Computed values of maximum atomic spin moments for crystals of space group P4/mmm that contain nickel

The 12 crystals of space group P4/mmm that contain nickel in the table below are compared by their maximum atomic spin moments, which were computed with FLEUR at the PBEsol level. For the structures, I used geometries that had been relaxed earlier with PBE. The column for mean atomic mass follows from the formula alone and is therefore not a calculated result.

```
crystal	mean atomic mass (u)	max. spin moment of an atom (μB)
MnIn2Ni4Re	88.2	3.8
MgMnNi4Sn2	68.9	3.5
MnNi9Pt2	81.1	3.3
MnFeNi6	57.9	3.3
MnFe2Ni9	57.9	3.3
MnNi6Pt	75.3	3.2
Fe3Co2Ni	57.3	2.8
FeNi	57.3	2.6
BeFeNi2	45.6	2.6
CdNiO2	50.8	1.4
Ni2CuIr	93.3	0.4
NiAg2Ru	93.9	0.0
```

At 3.8 μB, the maximum atomic spin moment of MnIn2Ni4Re is the largest in the table, whereas NiAg2Ru has the smallest maximum atomic spin moment, with 0.0 μB. For these crystals, the maximum atomic spin moment and the mean atomic mass vary without any clear connection to each other.